The following table summarizes calculated distance to the site's neighbours and substitution energy for 7 germanium-doped crystals. The calculations employed PBEsol as implemented in the unnamed code.

| crystal | crystal structure | defect | mean distance to neighbours (Å) | substitution energy (eV) |
|---|---|---|---|---|
| KNbO3 | Amm2 | Ge-doped, cell of 40 atoms | 1.959 | 6.2 |
| LiTaO3 | R3c | Ge-doped, cell of 40 atoms | 2.282 | 9.1 |
| Ti8C5 | R-3m | Ge-doped, cell of 26 atoms | 2.331 | 4.0 |
| InS | – | Ge-doped, sheet, cell of 36 atoms | 2.491 | 1.4 |
| BaSi2 | P4_332 | Ge-doped, cell of 48 atoms | 2.495 | -0.1 |
| In2BiSb | – | Ge-doped, sheet, cell of 24 atoms | 2.898 | 0.7 |
| GaTe | rock salt | Ge-doped, cell of 54 atoms | 2.920 | 0.3 |

The data indicate an inverse tendency: where the substitution energy is higher, the distance to the site's neighbours is mostly smaller. A counterexample is given by Ge-doped LiTaO3 and Ge-doped KNbO3. With a substitution energy of 9.1 eV, Ge-doped LiTaO3 exceeds Ge-doped KNbO3 (6.2 eV) in this respect, but its distance to the site's neighbours, 2.282 Å, is larger than the 1.959 Å found for Ge-doped KNbO3.

All defects are neutral, and their energies refer to the exchange of atoms with the pure elements.